The table below lists 14 crystals with the wurtzite structure with their density, volume per atom and band gap. All of these values come from PBEsol calculations run in the unnamed plane-wave code. As a rule, band gaps from PBEsol are smaller than measured ones.

| crystal | density (g/cm³) | volume per atom (Å³) | band gap (eV) |
|---|---|---|---|
| TaN | 12.67 | 12.8 | 0.00 |
| BAs | 5.26 | 13.5 | 1.02 |
| InN | 6.91 | 15.5 | 0.00 |
| PtP | 10.19 | 18.4 | 0.00 |
| CuCl | 4.45 | 18.5 | 0.60 |
| NbAs | 7.04 | 19.8 | 0.00 |
| MnS | 3.61 | 20.0 | 0.53 |
| NbSb | 8.34 | 21.4 | 0.00 |
| BeTe | 5.16 | 22.0 | 2.14 |
| GaAs | 5.30 | 22.6 | 0.43 |
| AlAs | 3.70 | 22.8 | 1.64 |
| MgSe | 3.28 | 26.1 | 2.52 |
| AgI | 5.81 | 33.5 | 1.23 |
| MgI | 3.71 | 33.9 | 0.00 |

The band gap in BAs 1.02 eV, AlAs 1.64 eV, GaAs 0.43 eV, where one element steps down its group, neither increases nor decreases throughout. If you sort by band gap, the density tends to drop as you go along. It is a tendency, not a strict rule. AgI and MgI go against the trend. AgI has the larger band gap of the two (1.23 eV versus 0.00 eV), but its density of 5.81 g/cm³ is higher than the 3.71 g/cm³ we get for MgI.